The values of maximum zone-centre phonon frequency without LO shift and elastic constant C11 in the table come from PET-OMat-S calculations in UPET on 16 crystals of space group I4/mmm.

\begin{tabular}{lrr}
\hline
crystal & max. phonon at Γ, no LO shift (cm⁻¹) & C11 (GPa) \\
\hline
Ga2Fe9Ge & 284.1 & 237.1 \\
TaAl2Pt & 314.8 & 226.4 \\
InNi3 & 251.2 & 204.8 \\
Li2YB2C & 1373.2 & 139.0 \\
YScSn & 218.8 & 90.8 \\
LaMnBiAs & 187.5 & 113.1 \\
Zr2Ta3N5 & 566.5 & 386.6 \\
CsHf2P2 & 317.4 & 53.4 \\
Al2FeNi5 & 363.7 & 276.8 \\
CoIr2Si6 & 361.9 & 220.6 \\
Li2P2C & 1221.0 & 38.3 \\
ThFe2 & 193.6 & 96.9 \\
KAg2BN2 & 1619.4 & 62.0 \\
Ba2CaN2 & 436.7 & 63.6 \\
Al2Pt & 426.9 & 166.4 \\
MgPb2Te2Se & 257.5 & 58.5 \\
\hline
\end{tabular}

- Of all entries, KAg2BN2 has the highest maximum zone-centre phonon frequency without LO shift, at 1619.4 cm⁻¹, and LaMnBiAs has the lowest, at 187.5 cm⁻¹.
- The elastic constant C11 does not follow the maximum zone-centre phonon frequency without LO shift in any clear way here.
- A maximum zone-centre phonon frequency without LO shift of 314.8 cm⁻¹ for TaAl2Pt and 317.4 cm⁻¹ for CsHf2P2 puts the two close together, but the elastic constant C11 sets them apart: 226.4 GPa against 53.4 GPa.